The values in the table below are the electron affinity, ionisation energy, surface energy and band gap of 18 films that contain aluminium, calculated with PBEsol using Quantum ESPRESSO.

| crystal | crystal structure | film | electron affinity (eV) | ionisation energy (eV) | surface energy (J/m²) | band gap (eV) |
|---|---|---|---|---|---|---|
| YScAl2N4(11-20) | R-3m | 7.8 Å | 2.656 | 3.411 | 2.39 | 0.8 |
| AlGaInN3(010) | Cm | 8.1 Å | 4.332 | 5.421 | 1.83 | 1.1 |
| AlIn3N4(11-20) | P3m1 | 5.1 Å | 4.719 | 5.178 | 1.52 | 0.5 |
| LaAlO3(11-20) | R-3c | 8.0 Å | 2.465 | 6.240 | 1.43 | 3.8 |
| YAlN2(11-20) | P3m1 | 5.2 Å | 2.408 | 3.819 | 1.20 | 1.4 |
| AlGaO3(0001) | R-3 | 13.3 Å | 2.877 | 6.645 | 1.12 | 3.8 |
| AlP(11-20) | wurtzite | 9.7 Å | 4.005 | 5.800 | 0.91 | 1.8 |
| AlGa2AsP2(100) | I-4m2 | 7.8 Å | 4.263 | 5.292 | 0.84 | 1.0 |
| Al2GaAs2P(100) | Imm2 | 9.9 Å | 4.574 | 5.280 | 0.83 | 0.7 |
| AlGa2In2P5(11-20) | R3m | 6.0 Å | 4.905 | 5.399 | 0.82 | 0.5 |
| Al2GaP3(100) | Imm2 | 3.9 Å | 3.830 | 5.899 | 0.78 | 2.1 |
| Al3Ga2InAs6(010) | Cm | 12.2 Å | 4.289 | 5.156 | 0.73 | 0.9 |
| AlGa2As2P(010) | Imm2 | 4.0 Å | 3.778 | 5.378 | 0.64 | 1.6 |
| Al4SbAs2P(11-20) | R3m | 4.1 Å | 3.796 | 5.594 | 0.61 | 1.8 |
| Al3In2As5(11-20) | R3m | 4.1 Å | 3.715 | 5.428 | 0.55 | 1.7 |
| AlGa2Sb3(010) | Imm2 | 19.5 Å | 4.139 | 4.611 | 0.55 | 0.5 |
| AlGaInSb3(010) | Imm2 | 8.9 Å | 4.069 | 4.641 | 0.52 | 0.6 |
| AlGa2InSb4(11-20) | P3m1 | 11.0 Å | 3.927 | 4.773 | 0.45 | 0.8 |

The band gap tends to move opposite to the electron affinity, in the sense that crystals whose electron affinity is larger mostly have a smaller band gap. An example that does not follow the pattern is AlP(11-20), whose electron affinity of 4.005 eV exceeds the 2.656 eV of YScAl2N4(11-20), while the band gap of AlP(11-20) (1.8 eV) is larger than that of YScAl2N4(11-20) (0.8 eV). Al2GaP3(100) and YAlN2(11-20) go against it too, since Al2GaP3(100) has the larger electron affinity (3.830 eV against 2.408 eV) and yet its band gap is larger than that of YAlN2(11-20) (2.1 eV against 1.4 eV). The electron affinity ranges from 2.408 eV for YAlN2(11-20) up to 4.905 eV for AlGa2In2P5(11-20).